Formation energy and shear modulus for a set of crystals of two elements

Using PET-MAD-S 1.6+D3(BJ) as implemented in UPET, the formation energy and shear modulus of 13 crystals of two elements were calculated. The results are shown below.

| crystal | structure | formation energy (eV/atom) | shear modulus (GPa) |
|---|---|---|---|
| AlN | wurtzite | −1.69 | 127.2 |
| GaSe | P-6m2 | −0.69 | 19.5 |
| InSe | P-6m2 | −0.67 | 15.5 |
| ZnTe | zinc blende | −0.57 | 24.4 |
| GaP | zinc blende | −0.52 | 50.4 |
| GaP | wurtzite | −0.51 | 51.1 |
| GaAs | wurtzite | −0.43 | 40.8 |
| SiC | zinc blende | −0.37 | 174.2 |
| Bi2Te3 | R-3m | −0.29 | 15.7 |
| AlSb | zinc blende | −0.22 | 26.2 |
| GaSb | zinc blende | −0.21 | 28.9 |
| Sb2Te3 | R-3m | −0.16 | 18.0 |
| Sn3N4 | P31c | 0.15 | 46.0 |

At 0.15 eV/atom, the formation energy of Sn3N4 is the highest listed here. The lowest value, −1.69 eV/atom, is that of AlN. No clear connection between the formation energy and the shear modulus can be seen among these crystals.